Crystals that contain arsenic and their band gaps

Below, the table shows the band gaps of 9 crystals that contain arsenic, as we calculate them with LDA in GPAW 26.7.0. The mean atomic mass does not come from the calculations. It follows directly from the chemical formula. Whether all of these crystals can be made is a question these calculations do not answer, and some of them exist only on paper.

```
crystal,structure,band gap (eV),mean atomic mass (u)
Al3GaAsP3,Cm,1.4,39.8
Al2AsP,Pmc2_1,1.5,40.0
GaBAsN,P-6m2,0.6,42.4
AlGaAsP,P3m1,1.1,50.7
Al6Sb2As3P,Pmm2,0.8,55.1
Al3GaIn2As6,C2/m,0.0,69.2
SrAgAs,P6_3/mmc,0.0,90.1
SiPbAs2,P3m1,0.0,96.3
Hg2AsCl,R3m,0.0,127.9
```

The mean band gap is 1.2 eV for the 4 crystals that contain phosphorus, compared with 0.1 eV for the rest of the table. The band gap and the mean atomic mass mostly move in opposite directions: a larger band gap usually comes with a lower mean atomic mass. Compared with Al3GaAsP3, Al2AsP goes against the trend. It has a larger band gap, 1.5 eV instead of 1.4 eV, and still its mean atomic mass of 40.0 u is higher than the 39.8 u of Al3GaAsP3.